# Films with (11-20) faces that contain germanium: minimum direct gap, electron affinity and ionisation energy

The minimum direct gap, electron affinity and ionisation energy of 6 films with (11-20) faces that contain germanium were calculated with HSEsol in VASP and are listed below. Structural relaxation was done separately, with r2SCAN.

| crystal | crystal structure | film | minimum direct gap (eV) | electron affinity (eV) | ionisation energy (eV) |
|---|---|---|---|---|---|
| Si2Ge2SnC(11-20) | P3m1 | 3.8 Å | 1.4 | 4.13 | 5.314 |
| GeSn2Te2Se(11-20) | P3m1 | 8.5 Å | 1.3 | 4.00 | 5.145 |
| AlGeP(11-20) | P3m1 | 3.9 Å | 1.7 | 3.99 | 5.616 |
| GeSnTeSe(11-20) | R3m | 4.2 Å | 1.8 | 3.79 | 5.178 |
| Si2GeSn(11-20) | P3m1 | 8.2 Å, H-capped | 2.5 | 3.19 | 5.133 |
| Si2Ge(11-20) | P3m1 | 5.8 Å, H-capped | 2.1 | 3.08 | 5.202 |

The minimum direct gap tends to be smaller where the electron affinity is larger. This does not hold for Si2Ge2SnC(11-20) and GeSn2Te2Se(11-20). The electron affinity of Si2Ge2SnC(11-20), 4.13 eV, exceeds the 4.00 eV of GeSn2Te2Se(11-20), but the minimum direct gap of Si2Ge2SnC(11-20) is larger: 1.4 eV against 1.3 eV. Mean electron affinity: 3.47 eV for the 3 crystals that contain silicon, 3.93 eV for the rest.